Results for crystals that contain tantalum: elastic constant C12, Young's modulus and elastic constant C44

The elastic constant C12, Young's modulus and elastic constant C44 in the following table are calculated values. They were obtained with MACE-MPA-0 in MACE for 15 crystals that contain tantalum.

```json
[
  {"crystal": "Ta3MoSi4Ge4", "structure": "I4mm", "C12 (GPa)": 48, "Young's modulus (GPa)": 271.1, "C44 (GPa)": 109.2},
  {"crystal": "LiTaO3", "structure": "R-3", "C12 (GPa)": 86, "Young's modulus (GPa)": 98.3, "C44 (GPa)": 19.4},
  {"crystal": "BaSrHfTaO6", "structure": "F-43m", "C12 (GPa)": 87, "Young's modulus (GPa)": 194.1, "C44 (GPa)": 61.3},
  {"crystal": "TaSn2BiO6", "structure": "R-3", "C12 (GPa)": 91, "Young's modulus (GPa)": 54.5, "C44 (GPa)": 47.2},
  {"crystal": "Ta2Cd2O7", "structure": "Fd-3m", "C12 (GPa)": 112, "Young's modulus (GPa)": 215.6, "C44 (GPa)": 88.2},
  {"crystal": "TiTaMo2", "structure": "Heusler", "C12 (GPa)": 115, "Young's modulus (GPa)": 122.1, "C44 (GPa)": 24.4},
  {"crystal": "TaCd2BiO6", "structure": "R-3", "C12 (GPa)": 122, "Young's modulus (GPa)": 142.7, "C44 (GPa)": 52.8},
  {"crystal": "Ta3GaRu2", "structure": "P4/mmm", "C12 (GPa)": 140, "Young's modulus (GPa)": 192.3, "C44 (GPa)": 69.4},
  {"crystal": "TaAlCoRh", "structure": "P4mm", "C12 (GPa)": 140, "Young's modulus (GPa)": 225.7, "C44 (GPa)": 90.0},
  {"crystal": "TaNb", "structure": "CsCl type", "C12 (GPa)": 146, "Young's modulus (GPa)": 58.2, "C44 (GPa)": 11.7},
  {"crystal": "TiTaSiC", "structure": "P4/mmm", "C12 (GPa)": 156, "Young's modulus (GPa)": 249.4, "C44 (GPa)": 65.7},
  {"crystal": "Ca2ZrTaO6", "structure": "P4/mmm", "C12 (GPa)": 166, "Young's modulus (GPa)": 167.1, "C44 (GPa)": 39.8},
  {"crystal": "TaMo", "structure": "CsCl type", "C12 (GPa)": 173, "Young's modulus (GPa)": 211.9, "C44 (GPa)": 48.7},
  {"crystal": "ZrTi3TaN5", "structure": "I4mm", "C12 (GPa)": 240, "Young's modulus (GPa)": 315.5, "C44 (GPa)": 89.9},
  {"crystal": "TaNbSiC", "structure": "P4/mmm", "C12 (GPa)": 241, "Young's modulus (GPa)": 266.5, "C44 (GPa)": 67.2}
]
```

On the whole, the Young's modulus rises with the elastic constant C44: where the elastic constant C44 is higher, the Young's modulus is mostly higher too. Not every pair fits. Take TaSn2BiO6 (elastic constant C44 47.2 GPa, Young's modulus 54.5 GPa) and LiTaO3 (elastic constant C44 19.4 GPa, Young's modulus 98.3 GPa): TaSn2BiO6 has the higher elastic constant C44, yet its Young's modulus is lower. Among the crystals in the table, 3 contain silicon. Their mean Young's modulus is 262.3 GPa, compared with 166.5 GPa for all others.

Calculations of this kind do not tell us whether all of these crystals can be made. Some of them exist only on paper.